## Band gaps in a set of crystals of two elements

For 12 crystals of two elements, the band gaps were calculated with HSE06, using VASP, and are listed in the table. All geometries had been relaxed with PBEsol prior to the calculations reported here. The mean atomic mass in the table follows from the chemical formula alone.

| crystal | structure | mean atomic mass (u) | band gap (eV) |
|---|---|---|---|
| HgO | zinc blende | 108.3 | 0.00 |
| In2O | Pn-3m | 81.9 | 0.00 |
| CoO | rock salt | 37.5 | 0.00 |
| Si5C3 | P-43m | 22.1 | 0.00 |
| SnTe2 | Fd-3m | 124.6 | 0.00 |
| SiGe | Cmc2_1 | 50.4 | 0.87 |
| SiGe2 | P-3m1 | 57.8 | 1.08 |
| AgCl | wurtzite | 71.7 | 2.66 |
| SrSe | rock salt | 83.3 | 3.02 |
| BeSe | zinc blende | 44.0 | 3.48 |
| HfO2 | Pa-3 | 70.2 | 5.56 |
| SrF2 | fluorite | 41.9 | 9.10 |

In this table, the mean atomic mass and the band gap show no clear relation to each other.